We have now completed PBEsol calculations in the unnamed plane-wave code for 8 crystals of space group P4/mmm, and the table below gives the resulting bulk modulus and minimum optical phonon frequency for each of them.

```
crystal	bulk modulus (GPa)	min. optical phonon at Γ (cm⁻¹)
ZrTi2VN4	282.05	143.91
NbRu	255.09	133.40
ZnAgPt2	196.80	95.64
AlNi5As	193.04	154.42
TaNb3	188.93	100.34
ScZnAu6	149.21	49.20
TiAlAg2	120.06	90.76
SrFeO2	114.38	-246.05
```

- Among these crystals, AlNi5As has the highest minimum optical phonon frequency, at 154.42 cm⁻¹, while SrFeO2 has the lowest, at -246.05 cm⁻¹.
- In most cases, the crystals whose bulk modulus is higher are also those whose minimum optical phonon frequency is higher.
- The comparison between NbRu and AlNi5As runs the other way. Although the bulk modulus of NbRu is higher, at 255.09 GPa against 193.04 GPa, its minimum optical phonon frequency is lower, at 133.40 cm⁻¹ against 154.42 cm⁻¹.

In the phonon table below, a negative frequency stands for an imaginary one, which means the structure is not stable in this form.